### Calculated values of density of states near the Fermi level and Fermi velocity across crystals that contain hafnium

Using Elk at the WC level, we calculated the density of states near the Fermi level and Fermi velocity of 14 crystals that contain hafnium. The results are tabulated below. All structures were first relaxed with PBEsol and then used unchanged in the calculations. Note on the mean atomic mass: it follows from the composition and is not an output of the calculations.

| crystal | DOS within 0.2 eV of the Fermi level (states/eV per atom) | mean atomic mass (u) | mean Fermi velocity (×10⁵ m/s) |
|---|---|---|---|
| HfH2 (I4/mmm) | 0.164 | 60 | 5.14 |
| HfTiC2 (P4/mmm) | 0.151 | 63 | 5.17 |
| HfNbC2 (P4/mmm) | 0.298 | 74 | 7.07 |
| HfMoC2 (R-3m) | 0.316 | 75 | 5.14 |
| HfMoCN (P3m1) | 0.357 | 75 | 3.58 |
| HfMoN2 (P-6m2) | 0.606 | 76 | 2.85 |
| HfAlCoRh (P4mm) | 0.528 | 92 | 3.61 |
| HfZn3 (Cu3Au type) | 0.603 | 94 | 4.75 |
| Hf2BO (R-3m) | 0.306 | 96 | 6.52 |
| HfMoN (P3m1) | 0.305 | 96 | 5.80 |
| HfN (rock salt) | 0.300 | 96 | 11.04 |
| HfWN2 (P-3m1) | 0.211 | 98 | 4.37 |
| HfWSi (half-Heusler) | 0.879 | 130 | 2.17 |
| HfAgSn (half-Heusler) | 0.548 | 135 | 5.09 |

On the whole, the Fermi velocity tends to fall as the density of states near the Fermi level rises. The tendency does not hold for Hf2BO and HfWN2. The density of states near the Fermi level is 0.306 states/eV per atom for Hf2BO and 0.211 states/eV per atom for HfWN2, while the Fermi velocity is 6.52 ×10⁵ m/s and 4.37 ×10⁵ m/s respectively, so the Fermi velocity of Hf2BO is higher. HfN tops the table for Fermi velocity with 11.04 ×10⁵ m/s, while HfWSi comes last with 2.17 ×10⁵ m/s.